# Computed density, formation energy and mean nearest-neighbour distance of crystals of space group R-3m that contain nitrogen

Here 15 crystals of space group R-3m that contain nitrogen are listed with density, formation energy and mean nearest-neighbour distance. These values were calculated in UPET with PET-OMAD-S.

```
crystal    density (g/cm³)  formation energy (eV/atom)  mean nearest-neighbour distance (Å)
Zr2CN                7.066                       -1.50                               2.3021
Zr4C3N               6.895                       -1.24                               2.3019
YSc2In2N5            6.444                       -1.12                               2.2919
YSc4N5               4.787                       -2.03                               2.2642
Hf5N4               13.877                       -1.75                               2.2345
Zr2Ti2C3N            6.119                       -1.16                               2.2109
Hf2Mo3N5            11.359                       -0.92                               2.1794
W2N                 17.805                       -0.29                               2.1549
TiTaN2              10.750                       -1.56                               2.1389
HfTi3N4              7.990                       -1.94                               2.1298
ScAlN2               4.265                       -1.67                               2.1098
Ti4CN3               5.409                       -1.73                               2.1041
Ti5CN4               5.435                       -1.78                               2.1024
NbAgN2               7.219                       -0.44                               2.0681
V2N                  6.243                       -1.02                               1.9725
```

The mean nearest-neighbour distance is largest for Zr2CN (2.3021 Å). It is smallest for V2N (1.9725 Å). No clear link between the mean nearest-neighbour distance and the density appears in these data.